# Computed values of outward shift of the neighbours and maximum gap near the Fermi level for sulfur vacancies in crystals that contain sulfur

Listed below are 7 sulfur vacancies in crystals that contain sulfur with their outward shift of the neighbours and maximum gap near the Fermi level. The values were calculated in tblite at the GFN1-xTB level.

```
crystal	crystal structure	defect	mean outward shift of neighbours (Å)	max. gap near the Fermi level (eV)
Pt4SeS7	–	S vacancy (site 3 of 3), sheet, cell of 35 atoms	-0.171	0.8
WSeS	P-6m2	S vacancy (site 2 of 2), cell of 35 atoms	-0.108	0.5
WMoSe2S2	P3m1	S vacancy (next to 3 Mo), cell of 23 atoms	-0.100	0.4
W4TeS7	P3m1	S vacancy (site 3 of 7), cell of 35 atoms	-0.098	0.6
W2Mo2Se5S3	Pm	S vacancy (site 1 of 3), cell of 23 atoms	-0.086	0.5
ZrSeS	Imma	S vacancy, cell of 23 atoms	-0.071	0.3
WS2	P6_3/mmc	S vacancy, +2% biaxial strain in the (0001) plane, cell of 23 atoms	-0.059	0.2
```

The outward shift of the neighbours ranged from −0.171 Å for the S vacancy in Pt4SeS7 to −0.059 Å for the S vacancy in WS2. Crystals with a larger outward shift of the neighbours mostly had a smaller maximum gap near the Fermi level. The tendency did not hold for the S vacancy in W4TeS7 and the S vacancy in WSeS. The S vacancy in W4TeS7 had an outward shift of the neighbours of −0.098 Å and a maximum gap near the Fermi level of 0.6 eV, while the S vacancy in WSeS had −0.108 Å and 0.5 eV, so the larger outward shift of the neighbours came with the larger maximum gap near the Fermi level.